# Calculated refractive index, formation energy and minimum direct gap of crystals of space group P2

For 6 crystals of space group P2, the refractive index, formation energy and minimum direct gap were calculated with PBEsol, using VASP. The results are given in the following table.

| crystal | long-wavelength refractive index | formation energy (eV/atom) | minimum direct gap (eV) |
|---|---|---|---|
| Sc2TaNbO8 | 2.305 | -3.2418 | 3.694 |
| YScNb2O8 | 2.308 | -3.2247 | 3.537 |
| ZrHfSi2O8 | 2.014 | -3.0178 | 3.401 |
| Hf2TiGeO8 | 2.175 | -3.0086 | 3.091 |
| HfTi2SnO8 | 2.269 | -2.8966 | 3.150 |
| Ge3SnO8 | 2.161 | -1.7342 | 1.635 |

The formation energy was highest for Ge3SnO8, at -1.7342 eV/atom, and lowest for Sc2TaNbO8, at -3.2418 eV/atom. In most cases, a larger minimum direct gap was accompanied by a lower formation energy. A comparison of HfTi2SnO8 and Hf2TiGeO8 gave a contrary result: HfTi2SnO8 had a larger minimum direct gap (3.150 eV, against 3.091 eV for Hf2TiGeO8), but its formation energy was higher (-2.8966 eV/atom, against -3.0086 eV/atom).